For this entry we calculated the maximum atomic spin moment, volume per atom and formation energy of 8 crystals of space group Pm, using PBEsol as implemented in the unnamed plane-wave code.

```
crystal	max. spin moment of an atom (μB)	volume per atom (Å³)	formation energy (eV/atom)
Mg2ZnCuO4	0.553	12.184	-1.736
FePd3B4	1.036	9.563	-0.143
MgHfFe2Re2	1.188	14.768	-0.098
CoRu	1.436	11.897	0.173
Zr3Nb2Cr3N8	1.981	10.218	-1.182
Cr2Pd3Pt5	2.352	14.363	-0.104
Mn5Ni4Pt3	3.205	12.536	-0.064
GdLu4Y3O12	6.845	13.336	-3.551
```

We see no clear connection between the formation energy and the volume per atom in these crystals.